Minimum direct gaps across crystals that contain scandium

What follows are the calculated minimum direct gaps of 10 crystals that contain scandium. The method was LDA, and the program was FLEUR. The crystal structures were relaxed beforehand with PBEsol. The mean atomic mass needs no simulation. Each formula determines it.

| crystal | structure | mean atomic mass (u) | minimum direct gap (eV) |
|---|---|---|---|
| SrLaScO4 | I4mm | 48 | 3.257 |
| Sc5InN6 | Cmmm | 35 | 0.384 |
| Ba2ScNbO6 | Fm-3m | 51 | 2.708 |
| Ba2ScTaO6 | P4/mmm | 60 | 1.145 |
| CuScO2 | P6_3/mmc | 35 | 2.335 |
| ScAl3O6 | R3 | 22 | 5.208 |
| Sc5GaN6 | P-6m2 | 32 | 1.514 |
| ScZnAlC2 | P-4m2 | 32 | 0.538 |
| ScGaCu2O4 | P-3m1 | 38 | 1.531 |
| LaScO3 | cubic perovskite | 46 | 2.764 |

For this set of crystals, the minimum direct gap does not track the mean atomic mass. Crystals that contain oxygen number 7 here. They have a mean minimum direct gap of 2.707 eV, while the others have one of 0.812 eV.

A calculation does not prove that a crystal can be made. Some of the crystals here exist only on paper.